# Formation energy, mean nearest-neighbour distance and density in a set of crystals that contain platinum

The following table gives the formation energy, mean nearest-neighbour distance and density for 12 crystals that contain platinum. The values are results of rev-vdW-DF2 calculations run in VASP 6.6.1. Mean atomic masses are also listed. They follow from the formula of each crystal rather than from the calculations.

\begin{tabular}{lrrrrr}
\hline
crystal & structure & mean atomic mass (u) & formation energy (eV/atom) & mean nearest-neighbour distance (Å) & density (g/cm³) \\
\hline
PtSnSe2S2 & Cm & 89 & -0.43 & 2.49 & 6.6 \\
PdPt3S8 & R-3m & 79 & -0.42 & 2.40 & 6.6 \\
PtMoSnSe6 & R3 & 98 & -0.33 & 2.56 & 7.1 \\
PtWS4 & P2/m & 85 & -0.43 & 2.41 & 7.4 \\
NbPtTe2S2 & P2/m & 101 & -0.49 & 2.56 & 7.6 \\
Al2Pt & antifluorite & 83 & -0.89 & 2.57 & 8.0 \\
NiPtO4 & P2/m & 53 & -0.71 & 1.93 & 8.1 \\
PtSnTe4 & P2/m & 137 & -0.26 & 2.79 & 8.2 \\
HfPtTe4 & P2/m & 147 & -0.48 & 2.78 & 8.6 \\
PtSeS & P3m1 & 102 & -0.42 & 2.46 & 8.8 \\
PtSeO & P3m1 & 97 & -0.38 & 2.30 & 10.6 \\
PtTe & R-3m & 161 & -0.31 & 2.62 & 11.6 \\
\hline
\end{tabular}

The mean atomic mass and the mean nearest-neighbour distance show a broad tendency to go together. Crystals with a higher mean atomic mass mostly also have a larger mean nearest-neighbour distance. A counterexample is provided by PtSeS and Al2Pt. The former has the higher mean atomic mass, 102 u as opposed to 83 u, but the smaller mean nearest-neighbour distance, 2.46 Å as opposed to 2.57 Å. Of all crystals listed, PtSnTe4 shows the largest mean nearest-neighbour distance (2.79 Å). At the other end of the range stands NiPtO4, with 1.93 Å.